For 17 crystals that contain iron, the shear modulus, formation energy and mean nearest-neighbour distance were calculated with PET-OMat-S using UPET, and the results are collected below.

```
crystal,shear modulus (GPa),formation energy (eV/atom),mean nearest-neighbour distance (Å)
VFeP (half-Heusler),121.40,-0.700,2.31
La4Mn3FeSi4 (I-42m),31.69,-0.524,2.61
Li2FeCoAs2 (P-4m2),36.40,-0.481,2.46
Ti2VFe3 (P-3m1),73.26,-0.321,2.51
Fe4B3 (C2/c),141.91,-0.314,1.96
Al3Fe4 (I4/mmm),63.38,-0.227,2.49
FeNiPt2 (Pmmm),114.24,-0.201,2.64
MnFeNi5Pt (Pmm2),92.80,-0.156,2.51
TaVFe2 (P4/mmm),74.82,-0.140,2.50
AlFe2Re (Heusler),63.98,-0.113,2.52
FeNiPtMo (P4mm),100.44,-0.111,2.60
Fe3Ni8Pt (Pmmm),93.61,-0.108,2.50
MnFe2Ni8Pd (P4mm),89.23,-0.089,2.51
Fe2CoPt2Ir3 (Pmm2),125.06,-0.061,2.64
Fe2NiSn (Ama2),65.74,-0.016,2.49
Mn2FeNi (P4/mmm),116.74,0.001,2.48
MnFe4CoPt2 (P-6m2),57.40,0.018,2.53
```

Knowing the shear modulus of a crystal here says little about its mean nearest-neighbour distance. La4Mn3FeSi4 sits at the bottom of the shear modulus range with 31.69 GPa, and Fe4B3 at the top with 141.91 GPa.